Results for crystals of three elements: minimum direct gaps

For 19 crystals of three elements, minimum direct gaps were calculated with PBEsol in CP2K 2026.2 and are given in the table. Before these calculations, the structures had been relaxed with r2SCAN. The mean atomic mass was not calculated but followed from the formula.

```
crystal	mean atomic mass (u)	minimum direct gap (eV)
Ta4Ag2O11 (R-3c)	65.6	2.274
HfWO5 (C2)	63.2	2.515
LiNbO3 (R3c)	29.6	3.619
Si3CO8 (P3m1)	18.7	5.079
Rb2Pd3Se4 (Fddd)	89.6	0.916
MgCdTe2 (R3m)	98.0	1.185
Zr3HfO8 (P-4m2)	48.3	4.181
Ta2Nb4S15 (Cm)	57.8	0.524
CdHg5Se6 (P1)	132.4	0.813
LiTaO3 (R-3c)	47.2	3.438
TiGeO4 (P321)	30.7	3.812
BaTiO3 (Amm2)	46.6	2.481
ZnHgS2 (P3m1)	82.5	0.154
HfTiO4 (R-3m)	48.4	1.830
NaRhO2 (R-3m)	39.5	1.273
CsKF2 (P4/mmm)	52.5	5.070
Al2SiO5 (C2/c)	20.3	5.814
BaTiO3 (P2_1/m)	46.6	4.017
HfSi3O8 (P3m1)	32.6	4.559
```

On the whole, a higher mean atomic mass went with a smaller minimum direct gap in this table. Against this tendency, CsKF2 had a higher mean atomic mass than NaRhO2 (52.5 u and 39.5 u) but a larger minimum direct gap (5.070 eV and 1.273 eV). Although Zr3HfO8 and HfTiO4 were close in mean atomic mass (48.3 u, 48.4 u), their minimum direct gap was not: 4.181 eV for Zr3HfO8, 1.830 eV for HfTiO4.